## Table of maximum gap near the Fermi level and maximum atomic spin moment for point defects in crystals that contain oxygen

The table lists 8 point defects in crystals that contain oxygen together with their maximum gap near the Fermi level and maximum atomic spin moment, as calculated with HSE06+D3(BJ)-ATM in the unnamed plane-wave code. Before these calculations, we relaxed all structures with PBEsol.

```
crystal    crystal structure                                                                 defect  max. gap near the Fermi level (eV)  max. spin moment of an atom (μB)
LaYAl2O6                 R32                                             Cd-doped, cell of 40 atoms                                 5.8                               0.1
Ba2TaAlO6              Fm-3m                                           Al vacancy, cell of 39 atoms                                 3.9                               0.4
AlGaO3                    Cm                                             Ti-doped, cell of 30 atoms                                 3.1                               0.6
ScGaO3                   R3c                                                                 25% Sn                                 3.0                               0.2
AlGa3O6                   Cm                             Ga vacancy (site 1 of 3), cell of 29 atoms                                 3.0                               0.7
ZnO                rock salt                                           Zn vacancy, cell of 53 atoms                                 2.7                               0.2
In2SiGeO7                 Cm                                             Al-doped, cell of 44 atoms                                 2.5                               0.4
AlGaCu2O4               C2/m  Cd-doped, +2.4% biaxial strain in the (10-10) plane, cell of 32 atoms                                 1.7                               0.2
```

Across these crystals, the maximum gap near the Fermi level does not follow the maximum atomic spin moment in any obvious direction. None of the other crystals reaches the maximum gap near the Fermi level of Cd-doped LaYAl2O6, which is 5.8 eV, and none goes below that of Cd-doped AlGaCu2O4, which is 1.7 eV.